Shown below are 12 crystals that contain tantalum with their Fermi velocity, density and mean nearest-neighbour distance. All values were calculated with r2SCAN using VASP 6.6.1.

| crystal | structure | mean Fermi velocity (×10⁵ m/s) | density (g/cm³) | mean nearest-neighbour distance (Å) |
|---|---|---|---|---|
| ZrTaSe2 | P-6m2 | 2.56 | 8.184 | 2.62 |
| TaVCO | P-6m2 | 3.10 | 9.190 | 2.06 |
| TaMoC2 | Imm2 | 3.35 | 11.407 | 2.20 |
| Ta2Cl | C2/m | 4.15 | 12.214 | 2.62 |
| HfTaSiC | R3m | 4.18 | 11.288 | 2.34 |
| TaVN2 | P4/mmm | 4.39 | 10.688 | 2.14 |
| TaPt | CsCl type | 4.57 | 18.528 | 2.80 |
| TaCo | CsCl type | 4.73 | 13.737 | 2.66 |
| HfTaN2 | P-6m2 | 4.93 | 14.584 | 2.22 |
| TaNbW2 | P2/m | 5.56 | 15.852 | 2.79 |
| TaW | P4/mmm | 7.23 | 17.688 | 2.70 |
| TaO | rock salt | 8.25 | 14.612 | 2.24 |

Among these crystals, the density is highest for TaPt and lowest for ZrTaSe2, at 18.528 g/cm³ and 8.184 g/cm³ respectively. On the whole, the Fermi velocity and the density rise together: where the Fermi velocity is higher, the density is mostly higher too.

The trend does not hold everywhere. Compared with TaPt, TaO has a higher Fermi velocity (8.25 ×10⁵ m/s against 4.57 ×10⁵ m/s), but its density is lower (14.612 g/cm³ against 18.528 g/cm³). On average, the density is 10.628 g/cm³ for the 3 crystals that contain carbon and 14.010 g/cm³ for the rest.